**Data on crystals of four elements: minimum optical phonon frequency, maximum zone-centre phonon frequency without LO shift and volume per atom**

Listed here are 18 crystals of four elements with their minimum optical phonon frequency, maximum zone-centre phonon frequency without LO shift and volume per atom, all calculated with HSE06 using the unnamed code.

| crystal | min. optical phonon at Γ (cm⁻¹) | max. phonon at Γ, no LO shift (cm⁻¹) | volume per atom (Å³) |
|---|---|---|---|
| Zn2GaCuTe4 (I-42m) | 57.56 | 203 | 28.33 |
| CdSnPb2Se4 (R3m) | 29.77 | 161 | 27.18 |
| ZnAg2SnS4 (I-4) | 38.80 | 346 | 23.29 |
| AlB3As3N (P3m1) | -267.29 | 935 | 13.61 |
| Lu2CdSiO6 (R-3) | 109.11 | 744 | 11.53 |
| Ga3CuP2S2 (P-4m2) | 74.93 | 396 | 19.70 |
| Ga3CuP2Te2 (P-4m2) | 50.31 | 353 | 23.75 |
| Hf4PdPt3Ge4 (P-43m) | 99.90 | 216 | 19.15 |
| NiAuPdSn (P3m1) | 87.98 | 255 | 18.13 |
| HfTa3CN3 (Pm-3m) | 104.02 | 602 | 10.87 |
| CdCu2SiTe4 (Aem2) | 33.36 | 365 | 28.63 |
| Y2TaP3O (Immm) | -114.05 | 523 | 19.68 |
| BaSrPb2O6 (Imm2) | -50.55 | 651 | 15.10 |
| Zr2SiGeO8 (I-4m2) | 132.32 | 982 | 11.30 |
| Zr3Al3Cu2Rh (P-62m) | 123.89 | 357 | 16.84 |
| Lu2TaN3O (Immm) | -266.65 | 807 | 13.17 |
| Al2CuAsSe2 (I-4m2) | 66.55 | 410 | 22.26 |
| Ba2HfTaO6 (Fm-3m) | 110.51 | 779 | 14.06 |

There is a general tendency for a larger volume per atom to be accompanied by a lower maximum zone-centre phonon frequency without LO shift. The tendency does not hold for CdCu2SiTe4 and Hf4PdPt3Ge4. Here the crystal with the larger volume per atom, CdCu2SiTe4 (28.63 Å³ against 19.15 Å³), has the higher maximum zone-centre phonon frequency without LO shift (365 cm⁻¹ against 216 cm⁻¹). Averaged over the 3 crystals that contain tellurium, the volume per atom is 26.90 Å³. For the others the mean is 17.06 Å³. Imaginary phonon frequencies are recorded in the table as negative numbers. Any such value means that the structure is not stable in this form.